**Sommerfeld coefficient, maximum lasting d-shell moment, quasiparticle mass enhancement and maximum instantaneous d-shell moment in a set of crystals that contain tungsten**

In the following table I have gathered the Sommerfeld coefficient, maximum lasting d-shell moment, quasiparticle mass enhancement and maximum instantaneous d-shell moment of 10 crystals that contain tungsten, which were obtained from PBEsol+DMFT calculations carried out in w2dynamics. The geometries were not relaxed as part of these calculations, but had been relaxed beforehand with r2SCAN. The calculations assume a paramagnet at 600 K.

```
crystal    structure  Sommerfeld coefficient γ (mJ/(K²·mol of atoms))  max. lasting moment of a d shell (μB)  mass enhancement  max. instantaneous moment of a d shell (μB)
TiV3W8         P-4m2                                              3.8                                  0.792              1.35                                        2.071
AlWMo2      P4_2/mmc                                              1.1                                  0.000              1.07                                        1.750
NbAl5AgW2       Fmm2                                              1.6                                  0.143              1.04                                        1.744
Ta2NbWSi4       Pmm2                                              1.1                                  0.078              1.02                                        1.721
TaNbWC3         P3m1                                              1.0                                  0.000              1.02                                        1.655
Ti2AlW      P4_2/mmc                                              4.9                                  0.277              1.21                                        1.647
HfTiWSi6          P2                                              0.6                                  0.000              1.04                                        1.629
Ti3W5          Im-3m                                              3.6                                  0.150              1.06                                        1.596
Al3Ru3W2       P-6m2                                              1.8                                  0.115              1.10                                        1.517
Ni4W            I4/m                                              2.8                                  0.092              1.38                                        1.043
```

Among the 3 crystals that contain niobium, the quasiparticle mass enhancement averages 1.03, whereas the other crystals average 1.17. The Sommerfeld coefficient and the quasiparticle mass enhancement appear to be linked, since a larger Sommerfeld coefficient generally comes with a larger quasiparticle mass enhancement in this set. An example that breaks the trend is Ta2NbWSi4, whose Sommerfeld coefficient of 1.1 mJ/(K²·mol of atoms) is larger than the 0.6 mJ/(K²·mol of atoms) of HfTiWSi6, but whose quasiparticle mass enhancement of 1.02 is smaller than the 1.04 of HfTiWSi6.